## The density, volume per atom and minimum optical phonon frequency of crystals that contain thorium as calculated

Below are 9 crystals that contain thorium with their density, volume per atom and minimum optical phonon frequency. All values are calculated, with PET-MAD-S 1.6 in UPET.

```
crystal            density (g/cm³)  volume per atom (Å³)  min. optical phonon at Γ (cm⁻¹)
ThMoB4 (Cmmm)                  9.2                 11.20                              118
ThTiB4 (Cmmm)                  8.0                 11.23                              124
ThCu2Ge2 (I4/mmm)              9.6                 17.41                              -38
ThPt2Si2 (I4/mmm)             12.8                 17.64                               39
ThCu2Pb2 (P4/nmm)             11.5                 22.33                              -44
ThGeS (I4/mmm)                 8.3                 22.43                               80
ThCd3 (P6_3/mmc)               9.6                 24.71                               19
Th2Si (I4/mcm)                10.3                 26.38                              -36
ThBi (NiAs type)              10.3                 35.40                               78
```

Of the crystals listed, ThTiB4 has the highest minimum optical phonon frequency (124 cm⁻¹) and ThCu2Pb2 the lowest minimum optical phonon frequency (-44 cm⁻¹). The minimum optical phonon frequency and the density tend to move in opposite directions, with some exceptions. I note ThPt2Si2 and ThCu2Ge2 as one departure from the rule. The minimum optical phonon frequency of ThPt2Si2 (39 cm⁻¹) is higher than that of ThCu2Ge2 (-38 cm⁻¹), and still its density, 12.8 g/cm³, is higher than 9.6 g/cm³.

Negative entries in the frequency column are imaginary frequencies written with a minus sign. They show that the structure as listed is not stable.